# Computed volume per atom, formation energy and density for crystals that contain gallium

Listed below are the volume per atom, formation energy and density of 17 crystals that contain gallium, as calculated with PBE using VASP 6.6.1. The mean atomic mass is not a calculated quantity. It follows directly from the chemical formula.

```
crystal              volume per atom (Å³)  formation energy (eV/atom)  mean atomic mass (u)  density (g/cm³)
GaPt6Bi (P4/mmm)                    16.72                      -0.227                 181.1             18.0
GaNi2Cu2Ag3 (Pmmm)                  14.18                       0.037                  79.7              9.3
GaCu3Ag3Sb (R3m)                    16.77                       0.115                  88.2              8.7
GaCo2As (P2_1)                      12.61                      -0.202                  65.6              8.6
Ti2GaFeCo2 (Cmcm)                   13.08                      -0.371                  56.5              7.2
AlGaIn2O4 (P-31m)                   12.70                      -1.775                  48.8              6.4
Ga3Ge2 (P4/mbm)                     19.74                       0.151                  70.9              6.0
ScAl4Ga2InN8 (I4mm)                  9.92                      -0.688                  32.5              5.4
Ga4In2As5N (Cm)                     23.18                      -0.154                  74.8              5.4
Ga4InSb2As3 (Imm2)                  27.37                      -0.217                  86.2              5.2
Sc2GaInO6 (R32)                     11.87                      -2.553                  37.0              5.2
GaIn2Sb2P (Cm)                      30.67                      -0.160                  95.6              5.2
AlGa2In2Sb5 (R3m)                   32.65                      -0.123                 100.5              5.1
ScAlGaN3 (I4mm)                     10.06                      -0.958                  30.6              5.1
MnGa2Se4 (I-42m)                    25.56                      -0.552                  72.9              4.7
Ga2In2SbP3 (Pm)                     25.67                      -0.187                  73.0              4.7
AlGaAsN (Pc)                        17.93                      -0.318                  46.4              4.3
```

In general, a higher mean atomic mass is accompanied by a larger volume per atom. This trend is not followed by GaPt6Bi and Ga2In2SbP3. For GaPt6Bi, the mean atomic mass is 181.1 u and the volume per atom is 16.72 Å³, while for Ga2In2SbP3 they are 73.0 u and 25.67 Å³. Thus the mean atomic mass of GaPt6Bi is higher, but its volume per atom is smaller. With 32.65 Å³, AlGa2In2Sb5 has the largest volume per atom of all crystals in the table, whereas the volume per atom of ScAl4Ga2InN8 is smallest, at 9.92 Å³. The 5 crystals that contain antimony have a mean volume per atom of 26.63 Å³, whereas the mean for the remaining crystals is 15.63 Å³. Volumes calculated with PBE are generally slightly larger than measured ones, so that the densities are slightly underestimated.